### Calculated minimum direct gaps for crystals of space group Cm

This table lists the minimum direct gaps of 7 crystals of space group Cm. The values were calculated with HSE06 in the unnamed code. Before these calculations, all structures were relaxed with r2SCAN. The mean atomic mass is not a calculated result. It follows directly from the chemical formula.

| crystal | mean atomic mass (u) | minimum direct gap (eV) |
|---|---|---|
| AlInBSb3 | 86.32 | 0.6 |
| AlInBAs3 | 62.90 | 1.2 |
| AlInBP3 | 40.92 | 1.4 |
| Al6As5P | 47.29 | 2.5 |
| WSnO5 | 54.65 | 3.7 |
| Al2GaInO6 | 33.45 | 4.3 |
| La2SiGeO7 | 44.59 | 6.1 |

- The minimum direct gap ranges from 0.6 eV for AlInBSb3 to 6.1 eV for La2SiGeO7.
- Most crystals with a higher mean atomic mass show a smaller minimum direct gap. This does not have to hold for every pair.
- The trend does not hold for WSnO5 and AlInBP3. WSnO5 has a mean atomic mass of 54.65 u, while AlInBP3 has 40.92 u. However, WSnO5 has a minimum direct gap of 3.7 eV, which is larger than the 1.4 eV of AlInBP3.
- The 3 crystals that contain oxygen have a mean minimum direct gap of 4.7 eV. The other crystals have a mean minimum direct gap of 1.4 eV.